Below you'll find substitution energy, distance to the site's neighbours and change in volume per atom of 20 point defects in crystals that contain oxygen, as calculated with PBE in VASP.

```
crystal,crystal structure,defect,substitution energy (eV),mean distance to neighbours (Å),change in volume (%)
Y2TaNbO8,C2,"Ba-doped, cell of 24 atoms",5.2,2.66,7.43
HfGeO4,Cmmm,"In-doped, cell of 24 atoms",1.5,2.18,4.31
Cu3AuSO,R3m,"Br-doped, cell of 24 atoms",1.2,2.55,-2.85
Cd2SeSO8,Pm,"Ag-doped, cell of 24 atoms",2.9,2.40,-0.29
SrTiO3,P4/mmm,"Y-doped, +1% biaxial strain in the (001) plane, cell of 30 atoms",-0.3,2.73,-1.22
ZrHf2TiO8,Pmm2,"F-doped, cell of 24 atoms",0.7,2.05,1.24
LiTaO3,R3c,"Hg-doped, cell of 40 atoms",6.0,2.59,4.93
SiO2,C2,"Ag-doped, cell of 24 atoms",11.6,2.04,-2.27
Sr2LaFeO6,R-3,"Ba-doped, cell of 30 atoms",0.1,2.83,1.11
Li2TiWO6,R3,"V-doped, cell of 40 atoms",2.1,1.93,-0.53
ScGaCu2O4,P-3m1,"Ti-doped, cell of 32 atoms",-2.2,2.08,1.01
NaLiN2O6,R-3,"Ca-doped, cell of 40 atoms",-1.0,2.33,4.92
NaLiNb2O6,R3,"Ti-doped, cell of 40 atoms",1.8,1.87,-0.27
ZrHfO4,Pban,"Bi-doped, cell of 24 atoms",8.0,2.23,3.26
RhO2,P4_2/mnm,"N-doped, cell of 24 atoms",2.3,1.91,0.11
HfNbO4,P-4m2,"In-doped, cell of 24 atoms",4.3,2.23,1.79
TaNbO5,Pm,"Ti-doped, cell of 28 atoms",1.2,2.00,-0.59
Al2O3,C2/m,"Zr-doped, cell of 30 atoms",2.3,2.05,3.28
GaIn3O6,R3,"Ti-doped, cell of 40 atoms",-3.1,2.02,1.24
SiGeO4,P-42_1m,"Sn-doped, cell of 24 atoms",0.8,2.02,3.96
```

There's no obvious connection between distance to the site's neighbours and change in volume per atom in these numbers. The defects are neutral, and their energies are for atoms exchanged with the pure elements.